The table lists the band gap, ionisation energy and electron affinity of 16 films that contain scandium, as calculated with r2SCAN in VASP 6.6.1. The structures used here had been relaxed beforehand with PBEsol.

```
crystal	crystal structure	film	band gap (eV)	ionisation energy (eV)	electron affinity (eV)
LuScNi2Sb2(11-20)	R3m	4.3 Å	0.399	3.7	3.304
ScGaInN3(11-20)	P3m1	6.3 Å	0.159	4.6	4.457
Sc2AlN3(100)	C2/m	9.2 Å	1.179	4.2	3.027
Sc2BiBrO4(101)	–	7 Å, O at the surface	3.239	5.6	2.329
Sc2GeTe4(100)	I-4m2	14.6 Å	0.645	4.8	4.192
YSc3InN5(010)	Imm2	4.6 Å	1.492	3.8	2.316
Sc4AlN5(110)	I4/mmm	8.8 Å	0.775	3.7	2.895
Sc3Ga2N5(100)	C2/m	13.5 Å	1.100	4.4	3.310
Sc3Al2N5(110)	C2/m	11.6 Å	0.881	4.8	3.878
Sc3AlInN5(010)	Cm	6.7 Å	2.050	4.2	2.144
ScN(001)	rock salt	11.2 Å	0.326	3.7	3.342
ScCuSe2(110)	I-42d	8.0 Å	1.024	6.0	5.011
Y2ScAlN4(010)	C2/m	8.1 Å	0.939	3.1	2.153
Sc2InN3(10-10)	P-3m1	8.4 Å	0.371	3.7	3.327
ScInN2(110)	P4/mmm	6.8 Å	0.162	3.8	3.665
ScAlN2(110)	P4/mmm	4.3 Å	1.458	3.6	2.140
```

Crystals with a larger band gap tend to have a smaller electron affinity. An exception is found in ScCuSe2(110) and Sc2InN3(10-10): the band gap of ScCuSe2(110) is larger (1.024 eV against 0.371 eV), yet its electron affinity is larger (5.011 eV against 3.327 eV).